### Point defects in crystals that contain carbon, calculated change in volume per atom, distance to the site's neighbours and density of states near the Fermi level

For 6 point defects in crystals that contain carbon, the change in volume per atom, distance to the site's neighbours and density of states near the Fermi level were calculated with r2SCAN in the unnamed plane-wave code. The values are given below.

```json
[
  {"crystal": "V2AlC", "crystal structure": "P6_3/mmc", "defect": "N-doped, cell of 32 atoms", "change in volume (%)": -0.358, "mean distance to neighbours (Å)": 1.998, "DOS within 0.4 eV of the Fermi level (states/eV per atom)": 0.5},
  {"crystal": "Ti2CN", "crystal structure": "R-3m", "defect": "O-doped, cell of 28 atoms", "change in volume (%)": 0.255, "mean distance to neighbours (Å)": 2.205, "DOS within 0.4 eV of the Fermi level (states/eV per atom)": 0.3},
  {"crystal": "Nb2Si3C5", "crystal structure": "Imm2", "defect": "10% B", "change in volume (%)": 1.641, "mean distance to neighbours (Å)": 2.088, "DOS within 0.4 eV of the Fermi level (states/eV per atom)": 0.4},
  {"crystal": "Ti3Nb2CN4", "crystal structure": "Cm", "defect": "Bi-doped, cell of 30 atoms", "change in volume (%)": 3.757, "mean distance to neighbours (Å)": 2.340, "DOS within 0.4 eV of the Fermi level (states/eV per atom)": 0.4},
  {"crystal": "Si3Ge4Sn2C", "crystal structure": "Imm2", "defect": "12.5% Bi", "change in volume (%)": 4.091, "mean distance to neighbours (Å)": 2.643, "DOS within 0.4 eV of the Fermi level (states/eV per atom)": 0.1},
  {"crystal": "Hf2CO", "crystal structure": "R-3m", "defect": "25% S", "change in volume (%)": 4.955, "mean distance to neighbours (Å)": 2.451, "DOS within 0.4 eV of the Fermi level (states/eV per atom)": 0.3}
]
```

As a rule, the change in volume per atom rises with the distance to the site's neighbours in this table. An exception is O-doped Ti2CN: its distance to the site's neighbours is larger than that of Nb2Si3C5 with 10% B (2.205 Å against 2.088 Å), yet its change in volume per atom is smaller (0.255 % against 1.641 %). The largest distance to the site's neighbours in the table is found for Si3Ge4Sn2C with 12.5% Bi (2.643 Å), the smallest for N-doped V2AlC (1.998 Å).